**Computed effective hole mass and band gap of crystals that contain sodium**

For 12 crystals that contain sodium, we calculated the effective hole mass and band gap with PBEsol, using FLEUR. The results are collected in the table. Before these calculations, the structures had been relaxed with another method, PBE.

```
crystal,hole mass (mₑ),band gap (eV)
NaAgTe (P4/nmm),0.1,0.33
NaCuTe (P4/nmm),0.2,0.52
NaInTe2 (I4/mcm),0.5,0.58
NaBiO2 (R-3m),2.5,0.90
NaS (P6_3/mmc),0.9,1.12
NaLiSiH6 (F-43m),0.7,1.30
NaO (Immm),2.7,1.80
NaBr (CsCl type),1.0,2.80
Na2LaLuO4 (I-4m2),1.0,3.23
NaCl (CsCl type),1.3,3.84
KNaCl2 (P-3m1),1.5,4.76
NaF (CsCl type),2.7,5.55
```

As a tendency, a crystal with a larger effective hole mass also has a larger band gap. Not every pair fits. Take NaBiO2 (effective hole mass 2.5 mₑ, band gap 0.90 eV) and NaBr (effective hole mass 1.0 mₑ, band gap 2.80 eV): NaBiO2 has the larger effective hole mass, yet its band gap is smaller.

If you split the table into the 3 crystals that contain tellurium and the rest, the mean effective hole mass is 0.3 mₑ for the first group and 1.6 mₑ for the second. The series NaF 2.7 mₑ, NaCl 1.3 mₑ, NaBr 1.0 mₑ replaces one element by the next one down its group, and each replacement lowers the effective hole mass.